For 7 crystals that contain vanadium, the density of states near the Fermi level and Fermi velocity were calculated with LDA using Elk. The results are tabulated below. Before these runs, the structures had been relaxed using PBEsol. The mean atomic mass in the table was not calculated in these runs. It follows from the formula.

\begin{tabular}{lrrr}
\hline
crystal & mean atomic mass (u) & DOS within 0.2 eV of the Fermi level (states/eV per atom) & mean Fermi velocity (×10⁵ m/s) \\
\hline
VAs (NiAs type) & 63 & 0.7 & 2.18 \\
NaVSe2 (R-3m) & 58 & 1.1 & 0.90 \\
VMoN2 (P-6m2) & 44 & 0.4 & 3.80 \\
NaVS2 (R-3m) & 35 & 1.1 & 0.90 \\
VO (rock salt) & 33 & 1.1 & 4.49 \\
VC (rock salt) & 31 & 0.5 & 4.79 \\
TiVC2 (Pmmm) & 31 & 0.6 & 4.16 \\
\hline
\end{tabular}

In most cases, a crystal with a higher Fermi velocity showed a lower mean atomic mass. Against this tendency, the mean atomic mass of VAs (63 u) was higher than that of NaVS2 (35 u), even though VAs had the higher Fermi velocity (2.18 ×10⁵ m/s against 0.90 ×10⁵ m/s).